**Table of mean nearest-neighbour distance and Young's modulus for crystals of space group Cm that contain arsenic**

This entry recorded the mean nearest-neighbour distance and Young's modulus of 18 crystals of space group Cm that contain arsenic. All values were calculated at the PET-OMat-S level with UPET 0.3.1.

```
crystal       mean nearest-neighbour distance (Å)  Young's modulus (GPa)
Ga5As2P3                                   2.4023                 108.96
K4Na2Al2As3P                               2.8507                  36.13
AlBSbAs                                    2.2742                 109.45
Al5Ga3As5N3                                2.1655                 102.75
Al5AsP3N                                   2.2102                 120.75
Al5Sb3AsP                                  2.5160                  83.21
Mg4In8SbAs3                                2.8212                  19.62
In2CdSnAsP3                                2.5755                  75.16
Nb2AsP                                     2.5679                 244.65
Ga2InSbAs2                                 2.5542                  73.89
Al6SbAs5                                   2.4957                  94.54
Zn3Al3As2PS3                               2.3643                  94.84
Ga5SbAs4                                   2.5074                  88.23
Sr4LiGaAs4                                 2.7777                  57.19
AlGa2As3                                   2.4855                  97.66
AlIn2SbAs2                                 2.5943                  65.79
Au4As5P                                    2.4310                  54.62
AlGaIn2Sb3As                               2.6396                  60.12
```

The Young's modulus ranged from 19.62 GPa for Mg4In8SbAs3 to 244.65 GPa for Nb2AsP. The table showed a tendency for crystals of larger mean nearest-neighbour distance to have a lower Young's modulus. An exception was Nb2AsP: its mean nearest-neighbour distance of 2.5679 Å was larger than the 2.3643 Å of Zn3Al3As2PS3, yet its Young's modulus, 244.65 GPa, was higher than that of Zn3Al3As2PS3, 94.84 GPa. For In2CdSnAsP3 the mean nearest-neighbour distance came to 2.5755 Å and for Nb2AsP to 2.5679 Å, almost the same, yet the Young's modulus was 75.16 GPa for In2CdSnAsP3 and 244.65 GPa for Nb2AsP.